This table gives calculated values of shear modulus, maximum zone-centre phonon frequency without LO shift and volume per atom for 18 crystals that contain tin. The calculations were done with PET-OMat-S in UPET 0.3.1.

\begin{tabular}{lrrr}
\hline
crystal & shear modulus (GPa) & max. phonon at Γ, no LO shift (cm⁻¹) & volume per atom (Å³) \\
\hline
MnNi2Sn (Heusler) & 30.41 & 214.28 & 13.791 \\
InCuSn (half-Heusler) & 18.84 & 133.06 & 21.996 \\
Co2Ag3PdSn2 (Pm) & 25.10 & 190.89 & 16.790 \\
NiCuAuSn (Pmm2) & 27.00 & 205.09 & 15.664 \\
Co2CuAg3Sn2 (P-4m2) & 24.46 & 189.52 & 16.159 \\
Mn4SnN4 (P-43m) & 22.15 & 610.40 & 13.204 \\
ZnNiSn8 (C222) & 15.57 & 175.07 & 24.725 \\
Ni3Ag2Sn2 (C2/m) & 18.62 & 230.79 & 17.501 \\
V2NiSnO8 (C2/m) & 47.21 & 948.44 & 13.099 \\
Fe6CuSn4 (R-3m) & 20.43 & 246.17 & 15.820 \\
Si5Ge6Sn (Pm) & 46.05 & 390.84 & 23.107 \\
Sn6BiAs3 (R-3m) & 4.27 & 113.72 & 33.333 \\
SiGe2Sn3N8 (C2/m) & 117.25 & 775.79 & 11.581 \\
Ni5AgSn2 (Amm2) & 52.55 & 242.26 & 13.867 \\
NiAg2Sn (P4/nmm) & 17.90 & 186.31 & 17.083 \\
In3Ni2Cu2Sn (Pmm2) & 25.35 & 210.24 & 17.319 \\
Si7Ge4Sn (Cm) & 49.45 & 454.26 & 22.586 \\
Sn2PbTe2Se (P2\_1/m) & 20.39 & 136.56 & 31.941 \\
\hline
\end{tabular}

As a rule, crystals with a higher shear modulus also have a higher maximum zone-centre phonon frequency without LO shift, though there are exceptions. Compare MnNi2Sn with Mn4SnN4. Although MnNi2Sn has the higher shear modulus of the two (30.41 GPa and 22.15 GPa), its maximum zone-centre phonon frequency without LO shift of 214.28 cm⁻¹ is lower than the 610.40 cm⁻¹ of Mn4SnN4. Of the crystals in the table, SiGe2Sn3N8 has the highest shear modulus, at 117.25 GPa, and Sn6BiAs3 has the lowest, at 4.27 GPa. If we pick out the 3 crystals that contain germanium, their average shear modulus is 70.92 GPa. For the others, it is 24.68 GPa.

A calculation like this says nothing about whether all of these crystals can be made. Some exist only on paper.